Table of maximum atomic spin moment and surface energy for films that contain chromium

The values in the table are computed ones: the maximum atomic spin moment and surface energy of 16 films that contain chromium, from PBEsol runs in the unnamed plane-wave code.

\begin{tabular}{lrrrr}
\hline
crystal & crystal structure & film & max. spin moment of an atom (μB) & surface energy (J/m²) \\
\hline
Ti3CrCN3(010) & Cm & 7.5 Å & 1.45 & 2.98 \\
Ti2CrN3(001) & Immm & 4.4 Å & 1.71 & 3.03 \\
TiCr2S4(001) & C2/m & 10.6 Å & 1.33 & 0.40 \\
Ti3Cr2N5(100) & C2/m & 16.7 Å & 1.93 & 2.51 \\
TiCrSb2(10-10) & P-3m1 & 14.0 Å & 2.80 & 1.26 \\
Hf2CrCN2(11-20) & P3m1 & 7.9 Å & 1.52 & 3.11 \\
NaCrSe2(11-20) & R-3m & 7.4 Å & 2.85 & 0.74 \\
TiCrCN(11-20) & R3m & 5.9 Å & 0.00 & 2.71 \\
ZrTi3CrN5(110) & I4mm & 8.6 Å & 2.41 & 1.33 \\
Sr2CrO4(001) & I4/mmm & 18.8 Å & 1.48 & 0.65 \\
CrB2(10-11) & P6/mmm & 7.7 Å & 0.30 & 1.56 \\
CrF3(10-10) & R-3c & 5.7 Å & 2.21 & 1.12 \\
CrIn2TeO8(010) & Cmmm & 10.3 Å & 1.86 & 0.57 \\
Cr2GaC(10-10) & P6\_3/mmc & 9.8 Å & 1.88 & 2.86 \\
CrFe2(10-10) & P-3m1 & 6.9 Å & 2.26 & 3.37 \\
CrNi3(100) & I4/mmm & 3.5 Å & 2.39 & 2.85 \\
\hline
\end{tabular}

Knowing the surface energy of a crystal in this table tells you little about its maximum atomic spin moment. Averaged over the 4 crystals that contain carbon, the surface energy is 2.92 J/m². For the remaining crystals the average is 1.62 J/m². The highest surface energy belongs to CrFe2(10-10) (3.37 J/m²), the lowest surface energy to TiCr2S4(001) (0.40 J/m²).